Mean nearest-neighbour distance, maximum atomic spin moment and density in a set of crystals of three elements

Here we look at 6 crystals of three elements. Their mean nearest-neighbour distance, maximum atomic spin moment and density were calculated with MS-B86bl in VASP and are given in the table.

```
crystal          structure  mean nearest-neighbour distance (Å)  max. spin moment of an atom (μB)  density (g/cm³)
FeSiGe              I4/mmm                                 2.37                             0.155              6.6
GdMg2Pt9              R-3m                                 2.72                             6.837             15.7
Pr2SeO2              P-3m1                                 2.52                             1.893              6.7
Pr2TeO2              P-3m1                                 2.56                             1.921              6.9
MnCo2Pb            Heusler                                 2.63                             3.498             11.3
BaRuO3    cubic perovskite                                 2.19                             1.368              7.2
```

Of the crystals in the table, GdMg2Pt9 has the highest density, at 15.7 g/cm³, and FeSiGe has the lowest density, at 6.6 g/cm³. On the whole, the maximum atomic spin moment goes up with the density: where the density is higher, the maximum atomic spin moment tends to be larger too. BaRuO3 and Pr2SeO2 go against this. Although BaRuO3 has the higher density of the two, 7.2 g/cm³ against 6.7 g/cm³, its maximum atomic spin moment is smaller, 1.368 μB against 1.893 μB. If we split the table, the 3 crystals that contain oxygen come to a mean density of 6.9 g/cm³, compared with 11.2 g/cm³ for the others.